Computed band gap and formation energy for crystals of space group I4_1md that contain oxygen

The table covers 11 crystals of space group I4_1md that contain oxygen. Each row gives the band gap and formation energy as calculated with PBE in VASP. PBE band gaps are usually smaller than measured values.

```
crystal	band gap (eV)	formation energy (eV/atom)
ZrHfO4	3.7	-3.480
HfTiO4	2.3	-3.274
ZrTiO4	2.3	-3.205
YTaO4	3.3	-3.198
ScTaO4	3.2	-3.180
TiNbO4	0.0	-2.808
NbCrO4	0.9	-2.400
MoO2	0.0	-1.937
GeSnO4	0.8	-1.585
GePbO4	0.0	-1.132
NaBiSO	0.5	-0.913
```

There is a tendency for the formation energy to be lower where the band gap is larger. The trend breaks for GeSnO4 and TiNbO4. Although GeSnO4 has the larger band gap of the two (0.8 eV and 0.0 eV), its formation energy is higher, at -1.585 eV/atom against -2.808 eV/atom. A further exception is YTaO4 compared with HfTiO4. Its band gap is larger (3.3 eV vs. 2.3 eV), while its formation energy is higher (-3.198 eV/atom vs. -3.274 eV/atom). For the 3 crystals that contain titanium, the mean formation energy comes to -3.096 eV/atom, compared with -2.228 eV/atom for all other entries. The formation energy ranges from -3.480 eV/atom for ZrHfO4 up to -0.913 eV/atom for NaBiSO.